# Crystals that contain rubidium: band gaps

The values in the table are computed ones: the band gaps of 12 crystals that contain rubidium, from HSE06@PBE runs in GPAW. The crystal structures were relaxed beforehand with PBEsol, a different method from the one used for these values. The mean atomic mass in the table is not a result of the calculations but follows directly from the formula.

| crystal | band gap (eV) | mean atomic mass (u) |
|---|---|---|
| CsRbSiI5Br (Imm2) | 0.869 | 107 |
| CsRb3Se6 (Cm) | 1.447 | 86 |
| RbGa2TlTe2Se2 (F222) | 1.905 | 105 |
| RbPbBr3 (cubic perovskite) | 1.983 | 106 |
| Rb3LiI4 (Pm-3m) | 4.127 | 96 |
| RbGaO2 (Fd-3m) | 4.290 | 47 |
| RbAlH8N4 (P4/n) | 4.737 | 13 |
| RbN3 (P4/mmm) | 4.963 | 32 |
| RbC2N3 (Pbcm) | 5.834 | 25 |
| RbCl (CsCl type) | 6.439 | 60 |
| RbK2Cl3 (I4/mmm) | 6.442 | 45 |
| CsRbSnF6 (P-3m1) | 7.816 | 50 |

Crystals with a higher mean atomic mass tend to have a smaller band gap, though this is not a strict rule. An example that breaks the trend is CsRbSnF6, which has a higher mean atomic mass than RbAlH8N4 (50 u and 13 u) but a band gap that is larger (7.816 eV and 4.737 eV). Among these crystals, CsRbSiI5Br has the smallest band gap, 0.869 eV, while CsRbSnF6 has the largest band gap, 7.816 eV.